### Densities of states near the Fermi level: values for crystals of two elements

Listed here are 9 crystals of two elements with their densities of states near the Fermi level. The values were calculated with r2SCAN+rVV10, using VASP. The crystal structures had previously been relaxed with rVV10. The column of mean atomic mass is fixed by the formula of each crystal and is not a computed result.

| crystal | structure | DOS within 0.2 eV of the Fermi level (states/eV per atom) | mean atomic mass (u) |
|---|---|---|---|
| SiC | rock salt | 0.128 | 20 |
| TiC | P3m1 | 0.500 | 30 |
| Ge2C3 | R3m | 0.151 | 36 |
| CuO | P4/nmm | 0.483 | 40 |
| NiCl2 | P4/mmm | 0.695 | 43 |
| FeS | P4/nmm | 0.480 | 44 |
| CrSe2 | P-3m1 | 0.501 | 70 |
| GeSe | NiAs type | 0.100 | 76 |
| AuO2 | rutile | 0.290 | 76 |

The density of states near the Fermi level is highest for NiCl2 and lowest for GeSe, the two values being 0.695 states/eV per atom and 0.100 states/eV per atom. The values give no sign of a systematic link between the density of states near the Fermi level and the mean atomic mass. With a density of states near the Fermi level of 0.500 states/eV per atom, TiC nearly matches CrSe2 (0.501 states/eV per atom). Its mean atomic mass of 30 u, however, is clearly different from the 70 u of CrSe2.